# Crystals of space group P-6m2: mean nearest-neighbour distance and density

Calculated mean nearest-neighbour distance and density (method PBE+D4, code VASP 6.6.1) are tabulated for 10 crystals of space group P-6m2.

```
crystal     mean nearest-neighbour distance (Å)  density (g/cm³)
ZnSiN2                                     1.81            4.391
AlGaIn2O6                                  1.97            6.158
Al2SeS                                     2.38            2.999
Ga2SeS                                     2.40            4.620
AlGaIn2S6                                  2.43            4.156
AlGaIn2Se6                                 2.57            5.430
In2SeS                                     2.60            5.124
InSe                                       2.66            5.507
Zn3Ag                                      2.70            8.403
LiMg7                                      3.12            1.667
```

In the table, ZnSiN2 has the smallest mean nearest-neighbour distance, 1.81 Å, and LiMg7 the largest, 3.12 Å. In this set, knowing the density gives no useful indication of the mean nearest-neighbour distance. In the series Al2SeS 2.38 Å, Ga2SeS 2.40 Å, In2SeS 2.60 Å, one element moves down its group, and the mean nearest-neighbour distance rises at each step.